For 6 crystals of four elements, the table gives the degree of spin polarisation near the Fermi level and formation energy as PBE+D3(BJ) calculations in VASP 6.6.1 yield them. The mean atomic mass does not come from the calculations but follows directly from the formula.

<table>
<tr><th>crystal</th><th>structure</th><th>degree of spin polarisation (%)</th><th>formation energy (eV/atom)</th><th>mean atomic mass (u)</th></tr>
<tr><td>VGaAs2I2</td><td>Cm</td><td>28.7</td><td>-0.259</td><td>87.4</td></tr>
<tr><td>TaFeP2Cl2</td><td>P-6m2</td><td>12.3</td><td>-0.418</td><td>61.6</td></tr>
<tr><td>MgCuPI</td><td>R3m</td><td>26.1</td><td>-0.425</td><td>61.4</td></tr>
<tr><td>Hf2VSe2S4</td><td>Cm</td><td>83.4</td><td>-1.278</td><td>77.1</td></tr>
<tr><td>NbVAs2Br2</td><td>Cm</td><td>32.2</td><td>-0.420</td><td>75.6</td></tr>
<tr><td>VGaSe2S2</td><td>P-4m2</td><td>59.9</td><td>-0.474</td><td>57.1</td></tr>
</table>

A higher degree of spin polarisation near the Fermi level usually goes with a lower formation energy, although the trend is not strict. One exception involves VGaAs2I2 and TaFeP2Cl2. Although VGaAs2I2 has the higher degree of spin polarisation near the Fermi level, with 28.7 % against 12.3 %, its formation energy of -0.259 eV/atom is higher than that of TaFeP2Cl2, -0.418 eV/atom. The degree of spin polarisation near the Fermi level ranges from 12.3 % for TaFeP2Cl2 to 83.4 % for Hf2VSe2S4.